For each of 15 crystals of three elements, the bulk modulus and Fermi velocity were calculated with r2SCAN, using the unnamed plane-wave code, and are entered in the table.

| crystal | structure | bulk modulus (GPa) | mean Fermi velocity (×10⁵ m/s) |
|---|---|---|---|
| AlRu2Mo | Heusler | 262 | 2.56 |
| ZrWC | P3m1 | 232 | 2.20 |
| NiCuRu | P3m1 | 227 | 3.27 |
| TaWGe | I4mm | 219 | 5.26 |
| ZrNbN | P3m1 | 212 | 4.13 |
| TiTaMo2 | Heusler | 208 | 5.00 |
| TiAlPt2 | P4mm | 174 | 3.49 |
| Zn2AuPd | Heusler | 149 | 12.11 |
| ZrMoSi2 | R-3m | 146 | 3.70 |
| AlNiAg2 | F-43m | 135 | 8.89 |
| NiCuSn | P3m1 | 104 | 6.05 |
| InAg2Au | P-3m1 | 90 | 11.08 |
| Ag2AuSn | P-6m2 | 85 | 12.09 |
| GaAlSb2 | P4/mmm | 65 | 8.54 |
| BaAlSi | P-6m2 | 51 | 4.73 |

Most crystals with a higher Fermi velocity have a lower bulk modulus, but the trend is not strict. Against the trend, Zn2AuPd has a bulk modulus of 149 GPa, higher than the 51 GPa of BaAlSi, even though its Fermi velocity of 12.11 ×10⁵ m/s is higher than the 4.73 ×10⁵ m/s of BaAlSi.